For 12 crystals of space group P3m1 that contain antimony, the density and mean nearest-neighbour distance were calculated with LDA using GPAW, and the table gives the results. The mean atomic mass is not a calculated result but follows from the formula.

| crystal | density (g/cm³) | mean atomic mass (u) | mean nearest-neighbour distance (Å) |
|---|---|---|---|
| AuPdSnSb | 10.9 | 135.97 | 2.729 |
| Ga3SbN2 | 6.2 | 59.82 | 2.078 |
| GaBSbAs | 6.1 | 69.30 | 2.236 |
| B3SbAs2 | 5.8 | 50.67 | 2.073 |
| CdSiSb2 | 5.5 | 96.00 | 2.594 |
| Ga2SbAs3 | 5.3 | 81.00 | 2.484 |
| CaMgCdSb2 | 5.3 | 84.06 | 2.882 |
| Al2InSb3 | 4.9 | 89.01 | 2.659 |
| Ga3SbP2 | 4.8 | 65.48 | 2.392 |
| Al2BSb3 | 4.8 | 71.68 | 2.445 |
| Al2InSbAs2 | 4.7 | 73.40 | 2.522 |
| AlSbAsP | 4.1 | 63.66 | 2.465 |

In most pairs, the crystal with the larger mean nearest-neighbour distance also has the higher mean atomic mass. CaMgCdSb2 and CdSiSb2 run against this tendency: CaMgCdSb2 has the larger mean nearest-neighbour distance (2.882 Å against 2.594 Å), yet its mean atomic mass is lower, 84.06 u against 96.00 u. At 2.882 Å, the mean nearest-neighbour distance of CaMgCdSb2 is the largest in the set, and at 2.073 Å, that of B3SbAs2 is the smallest.

Measured volumes are usually slightly larger than those from LDA, so its densities run slightly high.